# Change in volume per atom and distance to the site's neighbours of point defects in crystals that contain tungsten, as calculated

The table below lists 13 point defects in crystals that contain tungsten with their change in volume per atom and distance to the site's neighbours. All of these values come from PBE calculations run in VASP.

| crystal | crystal structure | defect | change in volume (%) | mean distance to neighbours (Å) |
|---|---|---|---|---|
| WO3 | P4/nmm | 25% Nb | 1.6 | 1.947 |
| Ti3WC4 | R-3m | 6.25% B | 0.7 | 2.203 |
| Nb2W3C2N3 | P-6m2 | O-doped, cell of 40 atoms | 0.1 | 2.261 |
| TiWPC | P-6m2 | O-doped, cell of 32 atoms | -1.7 | 2.410 |
| Ca2WMoO8 | I-4 | Zn-doped, cell of 24 atoms | -1.8 | 2.493 |
| WSi2 | I4/mmm | 10% As | 1.8 | 2.679 |
| VW | Cmmm | 12.5% Ti | 1.1 | 2.718 |
| W | bcc | 12.5% Co | -3.3 | 2.728 |
| Al5CuWMo | P4/mmm | Pd-doped, cell of 32 atoms | 0.9 | 2.741 |
| W5Mo2 | I4/mmm | 25% Nb | 0.9 | 2.771 |
| TaW | Cmmm | 25% Mo | -0.2 | 2.806 |
| WSBr | F-43m | 25% Te | 2.6 | 2.821 |
| TiWSi2 | P-6m2 | 12.5% Ga | 0.7 | 2.828 |

Sorting by distance to the site's neighbours tells you little about the change in volume per atom. The two don't follow each other in any obvious way in this set. A quick split helps here: the 3 crystals that contain carbon come to 2.291 Å in mean distance to the site's neighbours, the others to 2.653 Å. Of all the crystals here, TiWSi2 with 12.5% Ga has the largest distance to the site's neighbours, at 2.828 Å, and WO3 with 25% Nb has the smallest, at 1.947 Å. W with 12.5% Co and Pd-doped Al5CuWMo have nearly the same distance to the site's neighbours, 2.728 Å and 2.741 Å, but their change in volume per atom differs clearly: -3.3 % against 0.9 %.